## Calculated band gap and volume per atom of crystals that contain sulfur

The table lists the band gap and volume per atom of 8 crystals that contain sulfur, calculated with r2SCAN+D3(BJ) in VASP.

| crystal | band gap (eV) | volume per atom (Å³) |
|---|---|---|
| TaWS4 (R3m) | 0.000 | 18.5 |
| W2TeS3 (Pmc2_1) | 0.989 | 20.0 |
| Nb4Se3S5 (P3m1) | 0.000 | 20.5 |
| TiS2 (R-3m) | 0.165 | 20.8 |
| Zr3HfS8 (C2/m) | 1.185 | 22.6 |
| Mo4Te6SeS (Pm) | 0.456 | 23.7 |
| In4SeS3 (P1) | 1.532 | 24.6 |
| InS (R-3m) | 1.204 | 26.5 |

No crystal here exceeds InS in volume per atom, and none falls below TaWS4. Crystals with a larger volume per atom tend to have a larger band gap as well, though not without exception. TiS2 and W2TeS3 go against this tendency: TiS2 has the larger volume per atom of the two (20.8 Å³ against 20.0 Å³), yet its band gap, 0.165 eV, is smaller than that of W2TeS3, 0.989 eV.